For 11 crystals of three elements, the elastic constant C44, elastic constant C12, band gap and transverse speed of sound were calculated with vdW-DF-C09, using SIESTA, and are collected in the following table.

| crystal | structure | C44 (GPa) | C12 (GPa) | band gap (eV) | transverse speed of sound (km/s) |
|---|---|---|---|---|---|
| LuGaO3 | cubic perovskite | 97 | 116.04 | 2.9 | 3.5 |
| Ti3NbN4 | Pm-3m | 151 | 106.10 | 0.0 | 5.7 |
| BaTaO3 | cubic perovskite | 80 | 102.73 | 0.0 | 3.3 |
| MgGeN2 | R-3m | 135 | 98.58 | 2.1 | 5.4 |
| HfNF | half-Heusler | 15 | 84.80 | 3.8 | 2.3 |
| ScZnGe | P-62m | 54 | 71.97 | 0.0 | 2.6 |
| Ag2PbS2 | P-3m1 | 33 | 63.71 | 0.3 | 1.7 |
| Ca2SO | P4/mmm | 45 | 49.49 | 2.2 | 4.4 |
| In2PN | P-4m2 | 40 | 46.41 | 0.0 | 2.4 |
| BaPbO3 | cubic perovskite | 54 | 44.13 | 0.0 | 2.9 |
| LiMg2Ag | Heusler | 48 | 40.50 | 0.0 | 2.8 |

The elastic constant C44 and the transverse speed of sound broadly rise together: the crystals with a higher elastic constant C44 mostly have a higher transverse speed of sound. Against this tendency, ScZnGe has a higher elastic constant C44 than Ca2SO (54 GPa against 45 GPa) and still a lower transverse speed of sound (2.6 km/s against 4.4 km/s). The transverse speed of sound is highest for Ti3NbN4 (5.7 km/s) and lowest for Ag2PbS2 (1.7 km/s).